The transverse speed of sound, shear modulus and density reported here for 18 crystals of space group Pmn2_1 are calculated values. I obtained them with PBE, as implemented in VASP 6.6.1, and list them in the table.

| crystal | transverse speed of sound (km/s) | shear modulus (GPa) | density (g/cm³) |
|---|---|---|---|
| OsAsP | 3.6 | 135 | 10.1 |
| AlHO2 | 6.2 | 133 | 3.4 |
| RuAsP | 4.1 | 120 | 7.2 |
| GaAlN2 | 4.9 | 112 | 4.6 |
| ZrGeO4 | 4.3 | 100 | 5.5 |
| Mo2AsP | 3.5 | 97 | 8.0 |
| ZrTiN | 4.0 | 96 | 5.9 |
| Ti2PdPtSi2 | 3.3 | 92 | 8.4 |
| InAlN2 | 3.9 | 80 | 5.4 |
| RuTeSe | 3.0 | 72 | 8.1 |
| LuHO2 | 2.9 | 63 | 7.7 |
| FePCl | 3.6 | 57 | 4.4 |
| Si2Ge3Sn | 3.2 | 46 | 4.5 |
| Al2SbAs | 2.9 | 34 | 3.9 |
| GaAlSb2 | 2.5 | 29 | 4.7 |
| LiAgH2 | 2.2 | 22 | 4.6 |
| Al2SeS | 2.6 | 18 | 2.7 |
| LiAgCl2 | 1.3 | 6 | 3.2 |

Crystals with a higher shear modulus tend to have a higher transverse speed of sound as well, although the trend is not strict. This does not hold for OsAsP and ZrGeO4. Although OsAsP has the higher shear modulus (135 GPa against 100 GPa), its transverse speed of sound (3.6 km/s) is lower than that of ZrGeO4 (4.3 km/s). Of the crystals in the table, 4 contain phosphorus. Their shear modulus averages 102 GPa, against 64 GPa for all others. In this set, the shear modulus is highest for OsAsP and lowest for LiAgCl2, at 135 GPa and 6 GPa respectively. With shear moduli of 135 GPa and 133 GPa, OsAsP and AlHO2 are almost alike in this respect. Their transverse speeds of sound, however, are distinctly different: 3.6 km/s and 6.2 km/s.

Calculations with PBE usually overestimate volumes by a small amount, which leads to slightly underestimated densities.